## Crystals that contain aluminium: effective hole mass, density, formation energy and band gap

The table below lists the effective hole mass, density, formation energy and band gap of 10 crystals that contain aluminium, all calculated with PBE in VASP.

```
crystal,structure,hole mass (mₑ),density (g/cm³),formation energy (eV/atom),band gap (eV)
Y2AlGaN4,Pmm2,0.5,4.950,-1.04,1.2
Y2ScAlO6,R-3,1.0,4.931,-3.39,4.4
Al3BSbAs2P,Amm2,0.2,3.763,-0.23,0.9
Al8GaInP10,Cm,0.5,2.761,-0.56,1.5
LuAlGaN3,Imm2,0.4,8.106,-0.91,1.7
Al5SbAs2P2,R3m,0.3,3.289,-0.43,0.4
AlBiO3,R3,1.6,7.489,-1.92,2.4
AlAgSeS,Cc,0.5,4.371,-0.69,1.5
ScAl3In2N6,P3m1,0.5,4.662,-0.84,0.8
Lu2Al3N5,Immm,0.4,7.761,-1.25,1.4
```

As a rule, a higher formation energy goes along with a smaller band gap in this table, though it doesn't hold for every pair. It doesn't hold for Al8GaInP10 and Y2AlGaN4. With -0.56 eV/atom against -1.04 eV/atom, Al8GaInP10 has the higher formation energy of the two, yet its band gap (1.5 eV) is larger than that of Y2AlGaN4 (1.2 eV). The band gap ranges from 0.4 eV for Al5SbAs2P2 up to 4.4 eV for Y2ScAlO6. Band gaps calculated with PBE are usually smaller than measured ones. With PBE, volumes are usually a bit larger than measured ones, and densities correspondingly a bit low. Calculations of this kind can't show whether all of these crystals can be made. A few of them exist only on paper so far.